## Density, lattice parameter a and shear modulus of crystals of space group Pnma that contain silicon from calculation

We calculated the density, lattice parameter a and shear modulus of 7 crystals of space group Pnma that contain silicon using PBEsol as implemented in the unnamed code, and the results are collected in the following table.

```
crystal  density (g/cm³)  a (Å)  shear modulus (GPa)
NiSi                6.11   5.11                   85
PtWSi              15.76   5.95                   90
TiPtSi             10.32   6.30                  105
HfPtSi             14.09   6.52                  111
ZrPtSi             10.83   6.58                  111
Ba2SiO4             5.57   7.46                   34
ThSi                9.18   7.89                   42
```

A mean shear modulus of 104 GPa is found for the 4 crystals that contain platinum, against 54 GPa for the remaining crystals. A higher density is mostly found in crystals whose shear modulus is also higher. For ZrPtSi and PtWSi the tendency does not hold. With 111 GPa, the shear modulus of ZrPtSi is higher than the 90 GPa of PtWSi, yet its density, 10.83 g/cm³, is lower than 15.76 g/cm³.